## Crystals of space group P6_3mc: effective hole mass, effective electron mass and lattice parameter a

The table below gives the effective hole mass, effective electron mass and lattice parameter a of 7 crystals of space group P6_3mc, calculated with LDA in CP2K. The mean atomic mass comes from the formula of each crystal rather than from the calculations.

| crystal | hole mass (mₑ) | electron mass (mₑ) | a (Å) | mean atomic mass (u) |
|---|---|---|---|---|
| CaHgSO | 0.346 | 0.15 | 3.80 | 72.2 |
| GaSe | 0.193 | 0.10 | 3.73 | 74.3 |
| CaInAsO | 0.201 | 0.13 | 3.99 | 61.5 |
| ZnSe | 0.237 | 0.09 | 3.95 | 72.2 |
| GaInS2 | 0.266 | 0.14 | 3.67 | 62.2 |
| ZnHgS2 | 0.136 | 0.05 | 3.91 | 82.5 |
| YAlCO | 0.660 | 0.45 | 3.39 | 36.0 |

- The largest effective electron mass in the table belongs to YAlCO, at 0.45 mₑ, and the smallest to ZnHgS2, at 0.05 mₑ.
- In most cases, a crystal whose effective electron mass is larger also has a larger effective hole mass.
- One exception is GaSe. Its effective electron mass of 0.10 mₑ is larger than the 0.09 mₑ of ZnSe, but its effective hole mass, 0.193 mₑ, is smaller than that of ZnSe, 0.237 mₑ.
- The 3 crystals that contain oxygen have a mean effective electron mass of 0.24 mₑ, while the others have a mean of 0.10 mₑ.